**Table of formation energy, lattice parameter a and lattice thermal conductivity at 300 K for crystals of space group I-42d**

This section reports the formation energy, lattice parameter a and lattice thermal conductivity at 300 K of 10 crystals of space group I-42d. The values were calculated with UPET, using PET-OMAD-S.

| crystal | formation energy (eV/atom) | a (Å) | lattice thermal conductivity at 300 K (W/(m K)) |
|---|---|---|---|
| GaAgTe2 | −0.2126 | 6.2848 | 2.1 |
| In2BiAs | −0.0551 | 6.4204 | 3.2 |
| MgCdSe2 | −0.8869 | 6.0020 | 4.0 |
| MgCdTe2 | −0.5989 | 6.4614 | 4.6 |
| InCuSe2 | −0.4025 | 5.7617 | 5.6 |
| MgCdS2 | −1.0274 | 5.7286 | 7.5 |
| CdZnS2 | −0.7262 | 5.6129 | 11.9 |
| MgZnS2 | −1.1153 | 5.5182 | 12.9 |
| ZnGeAs2 | −0.1284 | 5.6627 | 16.3 |
| In2AsP | −0.1997 | 5.9862 | 31.6 |

The lowest lattice thermal conductivity at 300 K was calculated for GaAgTe2, 2.1 W/(m K), whereas In2AsP reaches the highest lattice thermal conductivity at 300 K in the set, 31.6 W/(m K). An inverse relation between lattice parameter a and lattice thermal conductivity at 300 K is observed: a larger lattice parameter a mostly goes with a lower lattice thermal conductivity at 300 K.

Compare In2AsP and CdZnS2: the lattice parameter a is larger for In2AsP (5.9862 Å against 5.6129 Å), whereas the lattice thermal conductivity at 300 K of In2AsP is higher (31.6 W/(m K) against 11.9 W/(m K)). This does not follow the tendency. A further exception is found for MgCdTe2 and GaAgTe2: MgCdTe2 has the larger lattice parameter a (6.4614 Å against 6.2848 Å), yet its lattice thermal conductivity at 300 K is higher than that of GaAgTe2 (4.6 W/(m K) against 2.1 W/(m K)). A comparison of MgCdSe2 and In2AsP shows that a similar lattice parameter a (6.0020 Å, 5.9862 Å) does not imply a similar lattice thermal conductivity at 300 K (4.0 W/(m K), 31.6 W/(m K)).